Calculated band gaps for crystals of three elements

I calculated the band gaps of 9 crystals of three elements with G0W0@PBE, using VASP 6.6.1, and the values are collected in the table below. I should mention that the geometries were relaxed beforehand with r2SCAN. The mean atomic mass I list is simply worked out from the formula of each crystal.

```
crystal   structure  band gap (eV)  mean atomic mass (u)
BaMg2Bi2      P-3m1           1.06                   121
B2AsP         P-4m2           1.81                    32
SnPbO3         P4mm           2.44                    75
Al5InN6        P3m1           2.70                    28
Ga2BN3           R3           3.97                    32
CaTiO3         P4mm           4.00                    27
Mg2ZnO3       P-3m1           5.22                    27
CaPbF6        Fm-3m           7.01                    45
CaSiF6        Fm-3m          11.66                    23
```

As far as I can see, band gap tends to drop as mean atomic mass rises in this set. I'd point out CaPbF6 and Al5InN6 as a counterexample. CaPbF6 has a mean atomic mass of 45 u and Al5InN6 one of 28 u, while their band gaps are 7.01 eV and 2.70 eV, so the band gap of CaPbF6 is larger. CaSiF6 comes out on top in band gap at 11.66 eV, while BaMg2Bi2 sits at the bottom with 1.06 eV. Among the 3 crystals that contain calcium, the mean band gap is 7.56 eV, compared with 2.87 eV for the remaining ones.